The table below gives the c-axis lattice thermal conductivity at 300 K, Debye temperature and mean nearest-neighbour distance for 15 crystals of three elements, all of them calculated with PBEsol in GPAW.

```
crystal  structure  c-axis lattice thermal conductivity at 300 K (W/(m K))  elastic Debye temperature (K)  mean nearest-neighbour distance (Å)
CsScSe2       R-3m                                                    2.06                            248                                2.916
CaCd2P2      P-3m1                                                    3.04                            327                                2.668
KIrS2        P-3m1                                                    3.68                            318                                2.576
CaClF       P4/nmm                                                    1.97                            401                                2.535
NaIrS2       P-3m1                                                    2.41                            317                                2.509
Li4SeS        R-3m                                                    6.62                            457                                2.493
Al2SbP       P-4m2                                                   24.52                            365                                2.472
GaAlAs2      I-42d                                                   32.48                            351                                2.461
CdZnS2       P-4m2                                                   12.84                            276                                2.380
CaHgF4      P4/mmm                                                    2.35                            296                                2.364
In2BP3       I-4m2                                                    8.05                            364                                2.301
ZnBeS2       P-4m2                                                   22.95                            475                                2.173
B2SbAs       P-4m2                                                  203.44                            553                                2.137
InAlN2        P3m1                                                   69.93                            516                                1.956
BPO4           I-4                                                   44.17                            687                                1.480
```

As a rule, though not without exception, a crystal with a higher c-axis lattice thermal conductivity at 300 K has a smaller mean nearest-neighbour distance here. The trend breaks down for Li4SeS relative to CaHgF4. Its c-axis lattice thermal conductivity at 300 K is higher, at 6.62 W/(m K) against 2.35 W/(m K), but its mean nearest-neighbour distance is larger, at 2.493 Å against 2.364 Å. The mean c-axis lattice thermal conductivity at 300 K is 85.22 W/(m K) among the 3 crystals that contain boron and 15.40 W/(m K) among those that do not. At 203.44 W/(m K), the c-axis lattice thermal conductivity at 300 K of B2SbAs is the highest in the table. The lowest c-axis lattice thermal conductivity at 300 K, 1.97 W/(m K), belongs to CaClF.